### Calculated minimum direct gap, ionisation energy and surface energy for films with (010) faces

We calculate the minimum direct gap, ionisation energy and surface energy of 11 films with (010) faces with PBE, using Quantum ESPRESSO, and collect the results below.

```
crystal	crystal structure	film	minimum direct gap (eV)	ionisation energy (eV)	surface energy (J/m²)
ScHO2(010)	Pnma	8.1 Å	3.876	5.64	1.3
SiO2(010)	Pna2_1	10.7 Å	3.759	8.06	1.9
Zn3HgS4(010)	Cm	5.9 Å	2.061	6.08	0.3
Zn4TeSeS2(010)	Cm	8.1 Å	2.031	5.71	0.3
Pb5TeS4(010)	C2/m	4.3 Å	1.616	4.75	0.2
Al2GaAs2P(010)	Imm2	18.0 Å	1.593	5.24	0.7
AlGaSbAs(010)	Cm	8.4 Å	1.204	4.94	0.5
Mg2ZnO3(010)	C2/m	4.5 Å	0.977	4.92	1.8
B2AsN(010)	Cm	4.2 Å	0.776	4.65	0.4
YSc2N3(010)	Immm	4.7 Å	0.546	3.11	1.0
Sc4AlInN6(010)	Cmmm	13.4 Å	0.436	3.81	1.0
```

Crystals with a higher ionisation energy mostly have a larger minimum direct gap as well. The trend fails for Zn3HgS4(010) against ScHO2(010): Zn3HgS4(010) leads in ionisation energy (6.08 eV against 5.64 eV), but its minimum direct gap is smaller (2.061 eV against 3.876 eV).

At 8.06 eV, the ionisation energy of SiO2(010) is the highest in the set. YSc2N3(010) has the lowest, 3.11 eV. Similar ionisation energies, 5.64 eV for ScHO2(010) and 5.71 eV for Zn4TeSeS2(010), go with distinct minimum direct gaps, 3.876 eV and 2.031 eV.